Computed density and mean nearest-neighbour distance of crystals of space group P-6m2

The table below lists the density and mean nearest-neighbour distance of 11 crystals of space group P-6m2, calculated with HSE06 in the unnamed code. The mean atomic mass is given by the formula alone, so it is not a calculated result.

| crystal | mean atomic mass (u) | density (g/cm³) | mean nearest-neighbour distance (Å) |
|---|---|---|---|
| Al2AsP | 40.0 | 3.9 | 2.56 |
| VMoN2 | 43.7 | 8.0 | 2.09 |
| PdRu | 103.7 | 12.3 | 2.64 |
| TaMoN2 | 76.2 | 12.3 | 2.19 |
| Mg7Zn | 29.4 | 2.3 | 3.08 |
| NbMoN2 | 54.2 | 8.8 | 2.18 |
| Ti4ZnPbN2 | 61.5 | 7.3 | 2.29 |
| InAu2Sn | 156.9 | 11.6 | 2.83 |
| Ti3TaCN3 | 47.3 | 6.8 | 2.05 |
| WMoN2 | 77.0 | 12.8 | 2.16 |
| Na3LiC2O6 | 16.3 | 2.2 | 1.67 |

As a rule, a higher mean atomic mass goes with a higher density in this table, with some exceptions. This does not hold for InAu2Sn and WMoN2. Although InAu2Sn has a higher mean atomic mass, 156.9 u against 77.0 u, its density of 11.6 g/cm³ is lower than the 12.8 g/cm³ of WMoN2. Although the atoms of InAu2Sn are heavier than those of WMoN2, InAu2Sn has the lower density. The reason is the volume per atom, which is 22.508 Å³ for InAu2Sn and 9.967 Å³ for WMoN2. The density ranges from 2.2 g/cm³ for Na3LiC2O6 to 12.8 g/cm³ for WMoN2.